Calculated electron affinity, ionisation energy and minimum direct gap of 10 films with (010) faces that contain tellurium. Method LDA, program GPAW. The structures used had been relaxed with PBEsol.

\begin{tabular}{lrrrrr}
\hline
crystal & crystal structure & film & electron affinity (eV) & ionisation energy (eV) & minimum direct gap (eV) \\
\hline
ZnBe2CdTe3Se(010) & Cm & 4.1 Å & 2.974 & 5.77 & 2.80 \\
MgZn2CdTe4(010) & Cm & 11.0 Å & 3.869 & 5.53 & 1.66 \\
Bi4Te3S3(010) & Cm & 8.4 Å & 4.000 & 4.84 & 0.95 \\
Ge5Te2Se2S(010) & Cm & 4.0 Å & 4.124 & 5.03 & 1.07 \\
Bi2Sb2Te3Se3(010) & C2/m & 8.4 Å & 4.132 & 4.75 & 0.65 \\
In4Te3O3(010) & Cm & 4.2 Å & 4.184 & 5.67 & 1.49 \\
Sn2TeS(010) & Cm & 6.4 Å & 4.234 & 4.43 & 0.33 \\
GeSnTe2(010) & Cm & 6.4 Å & 4.247 & 4.65 & 0.55 \\
Ge2SnTe2Se(010) & Cm & 6.3 Å & 4.281 & 4.81 & 0.77 \\
Bi3SbTe4Se2(010) & Cm & 8.6 Å & 4.303 & 4.70 & 0.53 \\
\hline
\end{tabular}

- Minimum direct gap ranges from 0.33 eV for Sn2TeS(010) to 2.80 eV for ZnBe2CdTe3Se(010).
- Crystals with a higher ionisation energy mostly have a larger minimum direct gap.
- For In4Te3O3(010) the ionisation energy is higher than for MgZn2CdTe4(010) (5.67 eV, 5.53 eV), but the minimum direct gap is smaller (1.49 eV, 1.66 eV).